Results for crystals of space group P4mm that contain phosphorus: band gaps

Using FLEUR at the PBEsol level, we calculated the band gaps of 7 crystals of space group P4mm that contain phosphorus. The values are listed below. Structural relaxation was done beforehand, with r2SCAN. No calculation was needed for the mean atomic mass, which is obtained from the formula.

```
crystal,band gap (eV),mean atomic mass (u)
GaInSbP,0.000,84.3
Na2Mg2SbP,0.812,41.2
Cs2Mg2SbP,0.985,77.9
K2Mg2SbP,1.111,46.6
Rb2Mg2SbP,0.988,62.0
YMg2PC,0.000,36.1
Ca2LaPC,0.000,52.4
```

Knowing the band gap of a crystal in this table tells us little about its mean atomic mass. The band gap does not change in one direction along the series Na2Mg2SbP 0.812 eV, K2Mg2SbP 1.111 eV, Rb2Mg2SbP 0.988 eV, Cs2Mg2SbP 0.985 eV, even though only one element is replaced down its group.